Here are the calculated band gap and formation energy for 18 crystals of space group F-43m that contain chlorine, obtained with PBEsol in Quantum ESPRESSO 7.5.

```
crystal      band gap (eV)  formation energy (eV/atom)
Li6PClO5               5.5                      −2.247
CsRbNaYCl6             5.1                      −2.191
CsKNaYCl6              5.0                      −2.170
CsRbScTlCl6            3.2                      −1.919
Li6AsClO5              3.8                      −1.899
CsRbLiInCl6            2.9                      −1.715
CsRbSnCl6              2.5                      −1.585
CsKSnCl6               2.5                      −1.564
CsRbInAgCl6            0.8                      −1.434
CsKInAgCl6             0.8                      −1.413
RbKInCuCl6             0.0                      −1.377
CsTlSnCl6              2.4                      −1.331
KLiMoCl6               0.0                      −1.309
KNaWCl6                0.0                      −1.287
CsRbPdCl6              1.3                      −1.272
KLiWCl6                0.0                      −1.230
KAgWCl6                0.0                      −0.907
InBSCl4                0.0                      −0.288
```

In most cases, the crystal with the higher formation energy has the smaller band gap. An exception is CsRbPdCl6: its formation energy is higher than that of RbKInCuCl6 (−1.272 eV/atom against −1.377 eV/atom), yet its band gap is larger (1.3 eV against 0.0 eV).

The formation energy of CsTlSnCl6 is −1.331 eV/atom, that of KLiMoCl6 −1.309 eV/atom, almost equal. Their band gaps differ clearly, 2.4 eV against 0.0 eV. Averaged over the 3 crystals that contain tungsten, the band gap is 0.0 eV, against 2.4 eV for the rest. With PBEsol, calculated band gaps usually come out smaller than measured ones.